Calculations with PBE, run in Quantum ESPRESSO 7.5, provide the band gap and formation energy of the 8 crystals that contain barium in the table below. Unlike the other columns, the mean atomic mass comes from the formula alone, not from the calculations.

```
crystal,structure,band gap (eV),formation energy (eV/atom),mean atomic mass (u)
Ba3CaSb2O,P4/mmm,0.000,-1.1543,101.7
BaCd3O4,Pm-3m,0.000,-1.2097,67.3
BaRuBi2,I4/mmm,0.000,-0.2902,164.1
BaNb2PbO6,P4/mmm,0.000,-2.3964,62.6
BaNiCuP2,I-4m2,0.000,-0.6508,64.3
BaSrCd2,Heusler,0.000,-0.3332,112.4
BaSrZrSnO6,Pmmm,3.171,-2.7305,53.1
Ba2WMoO8,I-4,4.154,-2.6192,56.9
```

The formation energy and the mean atomic mass tend to rise together: a higher formation energy usually comes with a higher mean atomic mass. Compare BaNiCuP2 with Ba3CaSb2O: the formation energy is -0.6508 eV/atom for BaNiCuP2 and -1.1543 eV/atom for Ba3CaSb2O, while the mean atomic mass is 64.3 u and 101.7 u. So the crystal with the higher formation energy here has the lower mean atomic mass.